Below, 17 crystals that contain palladium are compared by their mean nearest-neighbour distance, density of states near the Fermi level, density and Fermi velocity. Every entry is a calculated result, obtained with PBE in CP2K 2026.2.

```
crystal      structure  mean nearest-neighbour distance (Å)  DOS within 0.2 eV of the Fermi level (states/eV per atom)  density (g/cm³)  mean Fermi velocity (×10⁵ m/s)
TiAgPdSi         F-43m                               2.7251                                                      0.677             7.73                           2.502
Ni3Pd       Cu3Au type                               2.5878                                                      1.618             9.57                           2.603
GaPd3       Cu3Au type                               2.7807                                                      0.906            10.62                           3.130
HgPd3       Cu3Au type                               2.8705                                                      1.055            12.90                           3.299
AlPd3       Cu3Au type                               2.7659                                                      0.803             9.61                           3.399
Fe2PdPt           C2/m                               2.6893                                                      0.901            12.12                           3.419
PdPtTe2           Pmmm                               2.6530                                                      0.231             8.19                           4.425
InAuPdBi         F-43m                               3.0652                                                      0.861            11.74                           5.097
Pd2Si     antifluorite                               2.4879                                                      0.605             8.44                           5.449
PdPtSbP           P3m1                               2.6108                                                      0.492             9.84                           5.893
MnPd         CsCl type                               2.7114                                                      0.510             8.73                           6.576
PdSiGe           I-4m2                               2.6416                                                      0.531             6.44                           7.257
AlGaNiPd          P4mm                               2.5586                                                      0.389             8.00                           7.587
Al2CuPd          P-3m1                               2.5424                                                      0.463             5.68                           8.061
CuPdPtSn         F-43m                               2.7669                                                      0.432            12.32                           8.174
PdPtSn2          P-3m1                               2.7814                                                      0.441            10.53                           8.477
Ag3Pd           I4/mmm                               2.8816                                                      0.294            10.43                           9.894
```

A higher Fermi velocity usually goes together with a lower density of states near the Fermi level in this table. PdSiGe and PdPtTe2 run against this tendency. PdSiGe has the higher Fermi velocity (7.257 ×10⁵ m/s against 4.425 ×10⁵ m/s), yet its density of states near the Fermi level is higher (0.531 states/eV per atom against 0.231 states/eV per atom). The density of states near the Fermi level ranges from 0.231 states/eV per atom for PdPtTe2 to 1.618 states/eV per atom for Ni3Pd.

Calculations of this kind do not show whether all of these crystals can be made. Some of them exist only on paper.